What follows is a table of 10 sulfur vacancies in crystals that contain sulfur together with their outward shift of the neighbours, gap between filled and empty levels, maximum shift of a host atom and defect formation energy. The values are not measured but calculated, using PBEsol as implemented in VASP.

```
crystal,crystal structure,defect,mean outward shift of neighbours (Å),gap between filled and empty levels (eV),max. shift of a host atom (Å),defect formation energy (eV)
MgSO4,Cmcm,"S vacancy, cell of 35 atoms",-0.42,3.85,1.1,9.168
Cd2SeS,P3m1,"S vacancy (site 1 of 2), cell of 31 atoms",-0.29,1.09,0.8,2.914
CdHgSeS,R3m,"S vacancy, cell of 27 atoms",-0.34,0.78,0.7,2.122
ZnHgS2,Cm,"S vacancy (next to 3 Hg and 1 Zn), +0.5% biaxial strain in the (10-10) plane, cell of 31 atoms",-0.31,1.42,0.6,0.798
CdZnS2,P3m1,"S vacancy (next to 3 Cd and 1 Zn), cell of 35 atoms",-0.28,1.84,0.6,1.957
Zn3Cd2S5,R3m,"S vacancy (site 1 of 5), cell of 29 atoms",-0.33,1.61,0.5,2.116
LiSbS3,R3c,"S vacancy, cell of 29 atoms",0.11,0.26,0.5,0.016
Hf2Sn2TeS7,Cm,"S vacancy (site 3 of 5), cell of 23 atoms",0.12,0.19,0.4,1.713
SnSeS,Imma,"S vacancy, cell of 23 atoms",0.10,0.00,0.4,1.429
PbSnS2,C2/m,"S vacancy (next to 4 Pb and 2 Sn), cell of 31 atoms",-0.09,0.07,0.1,1.970
```

The largest maximum shift of a host atom in the table belongs to the S vacancy in MgSO4 and the smallest to the S vacancy in PbSnS2, the two values being 1.1 Å and 0.1 Å. A tendency can be seen between the two properties, in that a larger gap between filled and empty levels usually comes with a larger maximum shift of a host atom. The tendency does not hold everywhere. Compared with the S vacancy in CdHgSeS, the S vacancy in Zn3Cd2S5 has the larger gap between filled and empty levels (1.61 eV against 0.78 eV) but a maximum shift of a host atom that is smaller, 0.5 Å against 0.7 Å. The tendency is broken as well by the S vacancy in CdZnS2 and the S vacancy in Cd2SeS. Of the two, the S vacancy in CdZnS2 has the larger gap between filled and empty levels (1.84 eV against 1.09 eV), whereas its maximum shift of a host atom is smaller: 0.6 Å for the S vacancy in CdZnS2 and 0.8 Å for the S vacancy in Cd2SeS. Averaged over the 3 crystals that contain tin, the maximum shift of a host atom comes to 0.3 Å, compared with 0.7 Å for the remainder.

The defects considered here are neutral, and their energies refer to atoms exchanged with the pure elements.